The table lists the defect formation energy and maximum gap near the Fermi level of 8 point defects in crystals that contain indium, calculated with PBEsol in Quantum ESPRESSO.

| crystal | crystal structure | defect | defect formation energy (eV) | max. gap near the Fermi level (eV) |
|---|---|---|---|---|
| GaInN2 | P3m1 | Ga-on-In antisite (site 3 of 3), cell of 36 atoms | -1.334 | 0.32 |
| AlIn3N4 | P3m1 | N vacancy (site 4 of 4), cell of 31 atoms | 1.507 | 1.01 |
| AlIn6As5P2 | Cm | As vacancy (site 4 of 5), cell of 27 atoms | 2.328 | 0.30 |
| Al3Ga2In3N8 | P3m1 | N vacancy (site 6 of 8), cell of 47 atoms | 3.006 | 0.65 |
| Sc2Al2InN5 | R-3m | In vacancy, cell of 39 atoms | 4.259 | 1.57 |
| ScInN2 | P2/m | In vacancy (site 2 of 2), cell of 23 atoms | 4.927 | 1.60 |
| AlInP2 | Pmc2_1 | Al vacancy, cell of 31 atoms | 4.940 | 1.17 |
| ScInO3 | R3m | Sc vacancy, cell of 34 atoms | 13.371 | 1.81 |

At 1.81 eV, the maximum gap near the Fermi level of the Sc vacancy in ScInO3 is the largest in the set. That of the As vacancy in AlIn6As5P2, 0.30 eV, is the smallest. As a rule, though with exceptions, the crystals with a larger maximum gap near the Fermi level also have a higher defect formation energy.

The Ga-on-In antisite in GaInN2 and the As vacancy in AlIn6As5P2 run against this tendency: the Ga-on-In antisite in GaInN2 has the larger maximum gap near the Fermi level (0.32 eV against 0.30 eV), yet its defect formation energy is lower (-1.334 eV against 2.328 eV). For the 3 crystals that contain scandium, the mean maximum gap near the Fermi level is 1.66 eV. For the remaining crystals it is 0.69 eV. The defect energies refer to neutral defects and to exchange of atoms with the pure elements.